# Calculated density and volume per atom for crystals of two elements

Below are 19 crystals of two elements. For each one, the table gives density and volume per atom. The values come from PBE calculations in the unnamed plane-wave code.

| crystal | structure | density (g/cm³) | volume per atom (Å³) |
|---|---|---|---|
| NaSr | R-3m | 1.9 | 48.6 |
| CaF2 | Pmc2_1 | 2.9 | 14.7 |
| SiC | Cmc2_1 | 3.2 | 10.5 |
| MoS3 | P4/mmm | 3.3 | 24.4 |
| ZnO4 | P-6m2 | 3.3 | 13.0 |
| Be7Te | P3 | 3.4 | 11.5 |
| Ga2Si | Pn-3m | 3.5 | 26.4 |
| Ge4N3 | I-4 | 4.8 | 16.3 |
| Na2Hf | cubic Laves | 4.9 | 25.2 |
| Ga2As3 | P3m1 | 5.2 | 23.4 |
| Be2Cd | P6/mmm | 5.5 | 13.2 |
| Ga2Se | P6_3/mmc | 5.5 | 22.1 |
| TeO4 | P4_2/nmc | 5.8 | 11.0 |
| ZrB2 | I4_1md | 5.9 | 10.6 |
| NbP | I4_1/amd | 6.4 | 16.0 |
| BiTe | Pm | 6.6 | 42.3 |
| SnO2 | Cmm2 | 6.6 | 12.6 |
| Mo3H | P6mm | 8.0 | 15.0 |
| KOs3 | Fm-3m | 15.6 | 16.2 |

The highest density in the table belongs to KOs3. The lowest belongs to NaSr. There is no clear link between volume per atom and density in these data. Mean atomic mass divided by volume per atom gives the density. If the mass is in u and the volume in Å³, the factor 1.6605 converts the result to g/cm³. NbP and KOs3 have nearly the same volume per atom: 16.0 Å³ and 16.2 Å³. Their density differs clearly: 6.4 g/cm³ against 15.6 g/cm³.